## Calculated volume per atom and lattice parameter c of crystals of space group P-3m1

My calculations with LDA+U in VASP 6.6.1 gave the volume per atom and lattice parameter c of the 9 crystals of space group P-3m1 shown in the table. I did not calculate the mean atomic mass, since it can be worked out from the chemical formula alone.

\begin{tabular}{lrrr}
\hline
crystal & volume per atom (Å³) & mean atomic mass (u) & c (Å) \\
\hline
LiTiTe2 & 22.54 & 77.50 & 6.69 \\
LiTiSe2 & 17.57 & 53.19 & 6.36 \\
La2O3 & 15.55 & 65.16 & 5.95 \\
LiTiS2 & 15.20 & 29.73 & 6.09 \\
Gd2O3 & 13.62 & 72.50 & 5.77 \\
Y2O3 & 12.90 & 45.16 & 5.71 \\
In2O3 & 11.98 & 55.53 & 5.95 \\
Sc2O3 & 10.54 & 27.58 & 5.47 \\
LiTiO2 & 9.05 & 21.70 & 5.13 \\
\hline
\end{tabular}

In general I found that a larger volume per atom goes together with a larger lattice parameter c, but not in every case. I noticed at least one case that does not fit. With 13.62 Å³, the volume per atom of Gd2O3 is larger than the 11.98 Å³ of In2O3, but the lattice parameter c of Gd2O3 is smaller, at 5.77 Å against 5.95 Å. Of all the crystals in the table, LiTiTe2 has the largest volume per atom (22.54 Å³) and LiTiO2 the smallest (9.05 Å³). For the 6 crystals that contain oxygen, I got a mean volume per atom of 12.27 Å³, compared with 18.44 Å³ for all other crystals in the table.